### Table of change in volume per atom, substitution energy, distance to the site's neighbours and maximum gap near the Fermi level for point defects in crystals that contain aluminium

Below are the change in volume per atom, substitution energy, distance to the site's neighbours and maximum gap near the Fermi level of 9 point defects in crystals that contain aluminium. The calculations used PBEsol as implemented in VASP.

```
crystal,crystal structure,defect,change in volume (%),substitution energy (eV),mean distance to neighbours (Å),max. gap near the Fermi level (eV)
Al5GaAs6,Pmm2,"P-doped, cell of 24 atoms",-1.0,-0.188,2.387,1.308
Al2AsP,R3m,"Zn-doped, +4.5% biaxial strain in the (0001) plane, cell of 28 atoms",-0.7,1.352,2.468,1.009
ScAlBi2O6,R-3,"Pb-doped, cell of 40 atoms",-0.3,1.201,2.467,2.135
Al3In3AsP5,P3m1,"Sn-doped, cell of 48 atoms",0.3,0.889,2.581,0.595
ScAlO3,Pnma,"Hf-doped, cell of 40 atoms",0.5,2.202,2.226,4.647
GaAl3N4,Pm,"Si-doped, cell of 32 atoms",0.5,2.697,1.789,3.368
AlN,rock salt,"Mg-doped, cell of 32 atoms",1.2,2.164,2.100,4.392
AlInAs2,P-4m2,"Sn-doped, cell of 32 atoms",1.6,1.726,2.672,0.279
Al2In3As5,Cm,"Te-doped, cell of 30 atoms",2.6,0.760,2.828,0.309
```

The distance to the site's neighbours is largest for Te-doped Al2In3As5, at 2.828 Å, and smallest for Si-doped GaAl3N4, at 1.789 Å. There is a tendency for the maximum gap near the Fermi level to be smaller when the distance to the site's neighbours is larger. The tendency does not hold for Hf-doped ScAlO3 and Si-doped GaAl3N4. Although Hf-doped ScAlO3 has a larger distance to the site's neighbours (2.226 Å against 1.789 Å), its maximum gap near the Fermi level of 4.647 eV is larger than the 3.368 eV of Si-doped GaAl3N4. For the 3 entries that contain indium, the mean distance to the site's neighbours comes to 2.694 Å. The other entries average 2.240 Å.

The defects are neutral. Their energies refer to atoms exchanged with the pure elements.